### Crystals that contain titanium, Poisson's ratio, elastic constant C44 and maximum zone-centre phonon frequency without LO shift

Table of Poisson's ratio, elastic constant C44 and maximum zone-centre phonon frequency without LO shift, calculated with SevenNet-l3i5 in SevenNet, covering 6 crystals that contain titanium.

| crystal | structure | Poisson's ratio | C44 (GPa) | max. phonon at Γ, no LO shift (cm⁻¹) |
|---|---|---|---|---|
| Ba2TiRuO6 | P4/mmm | 0.276 | 88 | 587 |
| HfTi2N3 | P-3m1 | 0.289 | 153 | 543 |
| Ca2TiVO6 | P4/mmm | 0.319 | 78 | 673 |
| Ti2S2O | P-6m2 | 0.327 | 34 | 460 |
| TiCoSi | half-Heusler | 0.392 | 42 | 315 |
| Ti2Al3 | R-3m | 0.426 | 17 | 346 |

Of all entries, HfTi2N3 shows the highest elastic constant C44 (153 GPa) and Ti2Al3 the lowest (17 GPa). The elastic constant C44 broadly runs against the Poisson's ratio: a higher Poisson's ratio usually comes with a lower elastic constant C44. HfTi2N3 goes against this: its Poisson's ratio is higher than that of Ba2TiRuO6 (0.289 against 0.276), yet its elastic constant C44 of 153 GPa is higher than the 88 GPa of Ba2TiRuO6.